I ran PET-OMAD-S calculations in UPET 0.3.1 on 18 films with (110) faces to get their surface energy and mean nearest-neighbour distance. The table gives the results.

\begin{tabular}{lrrrr}
\hline
crystal & crystal structure & film & surface energy (J/m²) & mean nearest-neighbour distance (Å) \\
\hline
CsI(110) & rock salt & 8.1 Å & 0.13 & 3.74 \\
BeSe(110) & zinc blende & 3.6 Å & 0.50 & 2.13 \\
ZnSnSb2(110) & I-42d & 6.7 Å & 0.50 & 2.66 \\
MgSiAs2(110) & I-42d & 10.5 Å & 0.68 & 2.39 \\
CoTe2(110) & Pa-3 & 4.4 Å & 0.76 & 2.44 \\
MgS(110) & rock salt & 5.5 Å & 1.10 & 2.53 \\
Mo5As4(110) & I4/m & 6.8 Å & 1.15 & 2.54 \\
ZrTiN2(110) & P4/mmm & 4.5 Å & 1.33 & 2.09 \\
InN(110) & zinc blende & 8.8 Å & 1.45 & 2.12 \\
TaNbC2(110) & P4/mmm & 8.9 Å & 1.54 & 2.14 \\
Ti3Pd5(110) & P4/mmm & 7.0 Å & 1.61 & 2.59 \\
WMoN2(110) & Pmm2 & 5.0 Å & 1.85 & 2.06 \\
AlIr(110) & CsCl type & 14.8 Å & 2.05 & 2.55 \\
ZrPtSi(110) & half-Heusler & 8.6 Å & 2.08 & 2.53 \\
WSi2(110) & I4/mmm & 11.4 Å & 2.23 & 2.54 \\
TiNbRu2(110) & Heusler & 6.6 Å & 2.28 & 2.62 \\
Rh(110) & fcc & 5.3 Å & 2.74 & 2.58 \\
TiC(110) & rock salt & 12.3 Å & 3.88 & 2.09 \\
\hline
\end{tabular}

In this set the surface energy is lowest for CsI(110) (0.13 J/m²) and highest for TiC(110) (3.88 J/m²). I see no clear relation between the mean nearest-neighbour distance and the surface energy in this table. BeSe(110) and TiC(110) are almost equal in mean nearest-neighbour distance, at 2.13 Å and 2.09 Å. Their surface energies, 0.50 J/m² and 3.88 J/m², are not.